# Change in volume per atom and substitution energy of point defects in crystals that contain ruthenium

The unnamed code was used to calculate change in volume per atom and substitution energy at the PBEsol level for 7 point defects in crystals that contain ruthenium, and the table reports the values obtained.

```
crystal,crystal structure,defect,change in volume (%),substitution energy (eV)
V15Ru,Pm-3m,"Fe-doped, cell of 32 atoms",-0.912,-0.595
NbRu3,Cu3Au type,"V-doped, cell of 32 atoms",-0.838,0.259
MnRu2Sb,Heusler,"Fe-doped, cell of 32 atoms",0.033,0.422
Al7AgPt5Ru2,Cm,"Ge-doped, cell of 45 atoms",0.042,0.484
RuWO4,P-42_1m,"N-doped, cell of 24 atoms",0.049,1.901
Ru2B3,P6_3/mmc,"Ag-doped, cell of 40 atoms",1.166,4.165
Ru4Si3Ge,R3,"Bi-doped, cell of 32 atoms",3.174,3.655
```

In general, where the change in volume per atom is larger, the substitution energy is higher too. Compare Bi-doped Ru4Si3Ge (change in volume per atom 3.174 %, substitution energy 3.655 eV) with Ag-doped Ru2B3 (change in volume per atom 1.166 %, substitution energy 4.165 eV). Here the crystal with the larger change in volume per atom has the lower substitution energy. Of all entries, Ag-doped Ru2B3 has the highest substitution energy, 4.165 eV, and Fe-doped V15Ru the lowest, -0.595 eV.